## Crystals of three elements and their calculated band gap and maximum atomic spin moment

Using VASP at the LDA+U level, the band gap and maximum atomic spin moment were computed for 6 crystals of three elements, and the table below reports them. Before these calculations, the crystal structures had been relaxed with a different method, r2SCAN. No calculation is needed for the mean atomic mass, since it follows from the formula alone.

| crystal | structure | mean atomic mass (u) | band gap (eV) | max. spin moment of an atom (μB) |
|---|---|---|---|---|
| CaCoF6 | R-3m | 26.6 | 0.6 | 3.492 |
| MnNF | Pmn2_1 | 29.3 | 0.5 | 2.840 |
| TiNiO3 | R-3 | 30.9 | 2.5 | 1.710 |
| SrCoF6 | R-3m | 32.6 | 0.8 | 3.498 |
| BaCoF6 | R-3m | 38.8 | 0.9 | 3.499 |
| MnRh2O4 | spinel | 46.4 | 0.8 | 4.469 |

Among all entries, MnRh2O4 shows the largest maximum atomic spin moment and TiNiO3 the smallest maximum atomic spin moment, with values of 4.469 μB and 1.710 μB respectively. The two properties tend to move together: where the maximum atomic spin moment is larger, the mean atomic mass is usually higher too. The tendency does not hold for CaCoF6 and TiNiO3. Here the crystal with the larger maximum atomic spin moment is CaCoF6 (3.492 μB against 1.710 μB), but the mean atomic mass of CaCoF6 (26.6 u) is lower than that of TiNiO3 (30.9 u). For CaCoF6 and BaCoF6, the maximum atomic spin moment is almost equal, at 3.492 μB and 3.499 μB, whereas the mean atomic mass is clearly different, at 26.6 u and 38.8 u. With one element stepping down its group through CaCoF6 3.492 μB, SrCoF6 3.498 μB, BaCoF6 3.499 μB, the maximum atomic spin moment rises from each member to the next.